**Electron affinity, ionisation energy and minimum direct gap for a set of films with (010) faces**

Table contents: electron affinity, ionisation energy and minimum direct gap of 8 films with (010) faces, from PBEsol calculations performed with GPAW.

```
crystal         crystal structure                     film  electron affinity (eV)  ionisation energy (eV)  minimum direct gap (eV)
MgZnO2(010)                     –  11 Å, Mg at the surface                    3.48                   5.214                      1.7
YNbO4(010)                   C2/c                    5.5 Å                    3.10                   7.112                      4.0
RuAs2(010)                   Pnnm                   12.3 Å                    4.86                   5.111                      0.3
Ga3SbAsP(010)                  Cm                    8.1 Å                    3.96                   4.881                      1.1
ZrHfO4(010)                P2_1/m                    5.2 Å                    2.42                   5.405                      3.1
In4SbAsP2(010)                 Cm                    8.6 Å                    3.96                   4.977                      1.0
AlGa3Sb4(010)                  Cm                   10.8 Å                    4.16                   4.616                      0.6
SiGe(010)                    Ama2         11.1 Å, H-capped                    3.75                   4.745                      1.0
```

The data show a general trend of minimum direct gap falling with increasing electron affinity. For Ga3SbAsP(010) and SiGe(010) the trend does not hold: Ga3SbAsP(010) has the larger electron affinity (3.96 eV, 3.75 eV for SiGe(010)), and its minimum direct gap of 1.1 eV is larger than the 1.0 eV of SiGe(010). The largest minimum direct gap is found for YNbO4(010), the smallest minimum direct gap for RuAs2(010). Averaged over the 3 crystals that contain oxygen, the minimum direct gap is 2.9 eV. The other crystals average 0.8 eV.